For 11 elemental crystals I ran r2SCAN calculations in the unnamed code. The table gives the resulting volume per atom and density.

| crystal | volume per atom (Å³) | density (g/cm³) |
|---|---|---|
| Co (P6_3/mmc) | 10.69 | 9.156 |
| N (P6_3/mmc) | 25.80 | 0.901 |
| Ba (Pm-3m) | 60.13 | 3.792 |
| Co (P3_121) | 10.91 | 8.970 |
| V (hcp) | 13.66 | 6.192 |
| Br (P6_3/mmc) | 28.26 | 4.695 |
| C (C2) | 5.65 | 3.533 |
| Ni (Fddd) | 10.55 | 9.239 |
| Pb (diamond) | 42.02 | 8.188 |
| Ge (Ia-3) | 21.15 | 5.703 |
| B (hcp) | 9.38 | 1.915 |

The volume per atom does not track the density here, as far as I can see. Density is the mean atomic mass divided by the volume per atom. With mass in u and volume in Å³, multiplying by 1.6605 gives g/cm³. The density ranges from 0.901 g/cm³ for N to 9.239 g/cm³ for Ni.